# Band gap and energy above the bulk of selected sheets that contain scandium

The band gap and energy above the bulk of 6 sheets that contain scandium were determined by rVV10 calculations in VASP 6.6.1 and are presented below.

| crystal | form | band gap (eV) | energy above the bulk (J/m²) |
|---|---|---|---|
| ScSbSe3 | single layer | 1.15 | 0.445 |
| ScBiSb2Te6 | single layer | 0.89 | 0.416 |
| ScGe2SbS5 | single layer | 0.95 | 0.440 |
| Sc4Te5Se | single layer | 0.42 | 0.375 |
| Sc2CCl2 | 2 layers | 0.86 | 0.316 |
| Sc2Ge2Se5 | 2 layers | 0.93 | 0.350 |

In general, the energy above the bulk is higher where the band gap is larger, although the relation is not strict. A counterexample is given by Sc2CCl2 and Sc4Te5Se. With a band gap of 0.86 eV, Sc2CCl2 exceeds Sc4Te5Se (0.42 eV) in this respect, but its energy above the bulk, 0.316 J/m², is lower than the 0.375 J/m² found for Sc4Te5Se. The highest energy above the bulk in the table, 0.445 J/m², belongs to ScSbSe3, and the lowest, 0.316 J/m², to Sc2CCl2. The mean energy above the bulk is 0.434 J/m² for the 3 crystals that contain antimony and 0.347 J/m² for all others.